The table lists the density of states near the Fermi level, Fermi velocity and mean nearest-neighbour distance of 7 crystals of space group I4/mmm, calculated with rev-vdW-DF2 in VASP. The mean atomic mass followed directly from the chemical formula.

| crystal | DOS within 0.2 eV of the Fermi level (states/eV per atom) | mean Fermi velocity (×10⁵ m/s) | mean nearest-neighbour distance (Å) | mean atomic mass (u) |
|---|---|---|---|---|
| CaSi2 | 0.411 | 6.531 | 2.4537 | 32.08 |
| CuF | 0.614 | 1.838 | 2.1688 | 41.27 |
| Al3W | 0.673 | 3.873 | 2.7060 | 66.20 |
| Cl | 0.447 | 11.199 | 2.6119 | 35.45 |
| AuF | 1.059 | 1.828 | 2.4115 | 107.98 |
| TiAl3 | 0.447 | 4.523 | 2.7096 | 32.20 |
| AgF | 0.308 | 2.275 | 2.3879 | 63.43 |

A higher mean atomic mass tended to go with a lower Fermi velocity. A counterexample was Al3W compared with CuF. Its mean atomic mass of 66.20 u exceeded the 41.27 u of CuF, but its Fermi velocity of 3.873 ×10⁵ m/s was higher than the 1.838 ×10⁵ m/s of CuF. Cl had the highest Fermi velocity, 11.199 ×10⁵ m/s, and AuF the lowest, 1.828 ×10⁵ m/s. Along CuF 1.838 ×10⁵ m/s, AgF 2.275 ×10⁵ m/s, AuF 1.828 ×10⁵ m/s, with one element stepping down its group, the Fermi velocity went up at some steps and down at others.